Calculated with PBEsol in Quantum ESPRESSO 7.5, the density of states near the Fermi level, density and mean nearest-neighbour distance of 9 crystals of two elements are collected in the table below. From the formula alone follows the mean atomic mass, which is therefore not a calculated quantity.

| crystal | structure | DOS within 0.2 eV of the Fermi level (states/eV per atom) | density (g/cm³) | mean atomic mass (u) | mean nearest-neighbour distance (Å) |
|---|---|---|---|---|---|
| Ti2N | rutile | 0.475 | 5.0 | 36.58 | 2.059 |
| YP | rock salt | 0.114 | 4.5 | 59.94 | 2.800 |
| Co3Ag | P-6m2 | 0.984 | 9.8 | 71.17 | 2.450 |
| Nb3Cu4 | I4/mmm | 0.683 | 8.9 | 76.13 | 2.599 |
| Cu5Pt | R-3m | 0.427 | 9.8 | 85.47 | 2.363 |
| MnSn2 | I4/mcm | 0.531 | 8.6 | 97.45 | 2.734 |
| LaSn2 | Cmmm | 0.523 | 7.5 | 125.44 | 3.207 |
| NbRe3 | P2/m | 0.889 | 17.8 | 162.88 | 2.662 |
| ReW3 | Pm-3n | 0.842 | 19.7 | 184.43 | 2.570 |

The density of states near the Fermi level and the density tend to rise together: crystals with a higher density of states near the Fermi level mostly show a higher density. The tendency does not hold for MnSn2 and Cu5Pt. Of the two, MnSn2 has the higher density of states near the Fermi level (0.531 states/eV per atom against 0.427 states/eV per atom), while its density is lower: 8.6 g/cm³ against 9.8 g/cm³. The density ranges from 4.5 g/cm³ for YP to 19.7 g/cm³ for ReW3.